I used VASP with rev-vdW-DF2+U to calculate the band gap and mean nearest-neighbour distance of 7 crystals that contain germanium, and the table lists the results.

```
crystal                    band gap (eV)  mean nearest-neighbour distance (Å)
Zn2GePbP4 (I-4)                     0.38                                 2.40
ZnGeP2 (I-42d)                      1.17                                 2.36
ZrGeO3 (cubic perovskite)           1.39                                 2.23
HfGeO3 (cubic perovskite)           1.47                                 2.21
GeSnO3 (cubic perovskite)           1.73                                 2.19
TiGeO3 (cubic perovskite)           1.95                                 2.11
GeSiO3 (cubic perovskite)           2.54                                 1.95
```

Of the crystals in the table, Zn2GePbP4 has the largest mean nearest-neighbour distance (2.40 Å) and GeSiO3 the smallest (1.95 Å). Without exception, the crystal ranked first by band gap is ranked last by mean nearest-neighbour distance, and so on through the table. No consistent trend in mean nearest-neighbour distance appears along TiGeO3 2.11 Å, ZrGeO3 2.23 Å, HfGeO3 2.21 Å, even though only one element changes down a group.